We report calculated band gaps for 7 crystals of space group I4/mmm that contain nitrogen. Calculations used RPBE in SIESTA. Geometries were taken from a preceding PBEsol relaxation. Mean atomic masses are derived from the formulae and do not result from the calculations.

```json
[
  {"crystal": "YSc2InN4", "mean atomic mass (u)": 43.71, "band gap (eV)": 0.679},
  {"crystal": "Sc3In2N5", "mean atomic mass (u)": 43.45, "band gap (eV)": 0.508},
  {"crystal": "Sc3AlN4", "mean atomic mass (u)": 27.23, "band gap (eV)": 0.377},
  {"crystal": "Sc5In2N7", "mean atomic mass (u)": 39.46, "band gap (eV)": 0.261},
  {"crystal": "Hf4TiN5", "mean atomic mass (u)": 83.19, "band gap (eV)": 0.000},
  {"crystal": "HfTi2CN2", "mean atomic mass (u)": 52.37, "band gap (eV)": 0.000},
  {"crystal": "YSc2N3", "mean atomic mass (u)": 36.81, "band gap (eV)": 0.000}
]
```

The 3 crystals that contain indium have a mean band gap of 0.483 eV, against 0.094 eV for the remainder. Band gap varies independently of mean atomic mass across the listed crystals, as far as the table shows.